Ionisation energy, electron affinity and band gap computed for a set of films that contain selenium

The ionisation energy, electron affinity and band gap given here for 9 films that contain selenium are results of PBEsol calculations run in VASP 6.6.1.

| crystal | crystal structure | film | ionisation energy (eV) | electron affinity (eV) | band gap (eV) |
|---|---|---|---|---|---|
| Ag2SeO4(001) | Fddd | 9.4 Å | 6.3 | 5.71 | 0.59 |
| Ta3P3Se2O13(100) | – | 10 Å, Se at the surface | 5.5 | 4.75 | 0.80 |
| Pb2SeS(110) | P2/m | 7.4 Å | 5.0 | 4.24 | 0.80 |
| Sc2Ge2Te3Se2(010) | Cm | 8.5 Å | 4.7 | 3.89 | 0.84 |
| Hg5TeSe4(100) | I-4m2 | 4.4 Å | 5.2 | 4.18 | 0.98 |
| RbBSe3(010) | P2_1/c | 18.4 Å | 3.8 | 2.19 | 1.59 |
| Tl3AsSe3(11-20) | R3m | 4.9 Å | 4.5 | 2.87 | 1.66 |
| ZnCdTeSe(11-20) | P3m1 | 8.6 Å | 5.6 | 3.89 | 1.68 |
| Zn2TeSe(11-20) | P3m1 | 4.1 Å | 5.8 | 3.06 | 2.73 |

The values of electron affinity span from 5.71 eV for Ag2SeO4(001) down to 2.19 eV for RbBSe3(010). The electron affinity tends to fall as the band gap rises across the table. The tendency does not hold for ZnCdTeSe(11-20) and RbBSe3(010). Although ZnCdTeSe(11-20) has a larger band gap, 1.68 eV against 1.59 eV, its electron affinity of 3.89 eV is larger than the 2.19 eV of RbBSe3(010).